# Volume per atom and band gap for crystals of space group P-4m2

The table lists the volume per atom and band gap of 11 crystals of space group P-4m2, calculated with PW91 in VASP.

\begin{tabular}{lrr}
\hline
crystal & volume per atom (Å³) & band gap (eV) \\
\hline
Si3Ge4Pb & 24.60 & 0.00 \\
LaTaO4 & 12.77 & 2.03 \\
GeSn2C & 22.75 & 0.00 \\
LuTaO4 & 11.26 & 2.44 \\
Zr2NiPdSn2 & 20.64 & 0.19 \\
HgCdSe2 & 30.31 & 0.00 \\
AlBN2 & 8.19 & 3.09 \\
ZrTiO4 & 10.84 & 2.32 \\
Zr3HfO8 & 11.44 & 4.09 \\
GeSn3 & 33.43 & 0.00 \\
ZrHfSe4 & 24.10 & 0.30 \\
\hline
\end{tabular}

Though LuTaO4 and Zr3HfO8 differ little in volume per atom (11.26 Å³ against 11.44 Å³), their band gaps differ clearly (2.44 eV against 4.09 eV). The band gap tends to be smaller where the volume per atom is larger. Zr3HfO8 and ZrTiO4 go against this. Zr3HfO8 has the larger volume per atom (11.44 Å³ against 10.84 Å³), yet its band gap is larger: 4.09 eV against 2.32 eV. Mean band gap: 2.72 eV for the 4 crystals that contain oxygen, 0.51 eV for the rest.